# Crystals of space group C2 compared by band gap and mean nearest-neighbour distance

Here we collect calculated values of the band gap and mean nearest-neighbour distance for 8 crystals of space group C2. Every value comes from PBEsol calculations run in VASP.

```
crystal        band gap (eV)  mean nearest-neighbour distance (Å)
Co6AsP                   0.0                               2.2308
In4Cu3AgS8               0.0                               2.3295
MgCrSi                   0.0                               2.4955
MgZn2Cd3O6               0.3                               2.0352
Al2Ga2SbAs2P             0.7                               2.4381
Sc6GaInN8                0.8                               2.2005
Sc2AlInSi4O14            4.0                               1.7086
Zr2SiGeO8                4.8                               1.7273
```

The largest mean nearest-neighbour distance in the table belongs to MgCrSi, at 2.4955 Å, and the smallest to Sc2AlInSi4O14, at 1.7086 Å. As a general trend, a crystal with a larger mean nearest-neighbour distance tends to have a smaller band gap. Compare Al2Ga2SbAs2P with Co6AsP. The mean nearest-neighbour distance is 2.4381 Å for Al2Ga2SbAs2P and 2.2308 Å for Co6AsP, so Al2Ga2SbAs2P has the larger mean nearest-neighbour distance, but its band gap is larger: 0.7 eV against 0.0 eV.